For 9 crystals that contain tantalum, the densities of states near the Fermi level were calculated with AM05 using SIESTA, and the results are collected below. Each crystal structure had first been relaxed with r2SCAN, and these calculations build on that. The mean atomic mass needs no calculation, since the formula alone fixes it.

| crystal | structure | DOS within 0.2 eV of the Fermi level (states/eV per atom) | mean atomic mass (u) |
|---|---|---|---|
| Ta3B2 | P4/mbm | 0.26 | 112.9 |
| Ta4GeSnC4 | P3m1 | 0.30 | 96.3 |
| HfTa2Nb2C5 | R3m | 0.29 | 78.6 |
| HfTa2SiC4 | P3m1 | 0.20 | 77.1 |
| TaMoCN | R-3m | 0.39 | 75.7 |
| TaVCo6 | P-6m2 | 0.96 | 73.2 |
| TaVCN | R-3m | 0.39 | 64.5 |
| ZrTi2Ta2N5 | R3m | 0.41 | 61.9 |
| TaSi3Ge2C2 | Cmm2 | 0.39 | 54.3 |

- The highest density of states near the Fermi level belongs to TaVCo6, and the lowest to HfTa2SiC4.
- As a rule, the mean atomic mass goes down as the density of states near the Fermi level goes up, though not in every case.
- It does not hold for TaVCo6 and TaSi3Ge2C2. Here the crystal with the higher density of states near the Fermi level, TaVCo6 (0.96 states/eV per atom against 0.39 states/eV per atom), is also the one whose mean atomic mass is higher (73.2 u against 54.3 u).
- The same break in the trend shows up for Ta4GeSnC4 and HfTa2SiC4. Although Ta4GeSnC4 has the higher density of states near the Fermi level of the two (0.30 states/eV per atom versus 0.20 states/eV per atom), its mean atomic mass (96.3 u) is higher than that of HfTa2SiC4 (77.1 u).
- The 6 crystals that contain carbon have a mean density of states near the Fermi level of 0.33 states/eV per atom, the others one of 0.54 states/eV per atom.